Using PET-OMat-S in UPET, we computed the Young's modulus, longitudinal speed of sound and Debye temperature of 8 crystals of space group Imm2. The table summarizes these results. The mean atomic mass is not a computed result. It follows directly from the chemical formula.

<table>
<tr><th>crystal</th><th>mean atomic mass (u)</th><th>Young's modulus (GPa)</th><th>longitudinal speed of sound (km/s)</th><th>elastic Debye temperature (K)</th></tr>
<tr><td>Ta2SeC</td><td>113</td><td>313.78</td><td>5.4</td><td>423</td></tr>
<tr><td>AlGaInN3</td><td>42</td><td>223.12</td><td>7.0</td><td>567</td></tr>
<tr><td>Al2NiCu</td><td>44</td><td>184.60</td><td>6.2</td><td>510</td></tr>
<tr><td>SiGe8C</td><td>62</td><td>118.95</td><td>5.2</td><td>376</td></tr>
<tr><td>SiGe7Sn2</td><td>77</td><td>86.33</td><td>4.5</td><td>297</td></tr>
<tr><td>Ga2InAs3</td><td>80</td><td>78.29</td><td>4.3</td><td>275</td></tr>
<tr><td>InFe6Pb5</td><td>124</td><td>71.91</td><td>3.1</td><td>200</td></tr>
<tr><td>Mg2HgTe3</td><td>105</td><td>30.36</td><td>3.2</td><td>154</td></tr>
</table>

The Young's modulus reaches its maximum of 313.78 GPa for Ta2SeC. Its minimum, 30.36 GPa, belongs to Mg2HgTe3. We observe a positive trend between the Young's modulus and the Debye temperature. Exceptions may occur. Ta2SeC and AlGaInN3 run against this trend. Ta2SeC has the higher Young's modulus (313.78 GPa against 223.12 GPa). Yet its Debye temperature is lower (423 K against 567 K).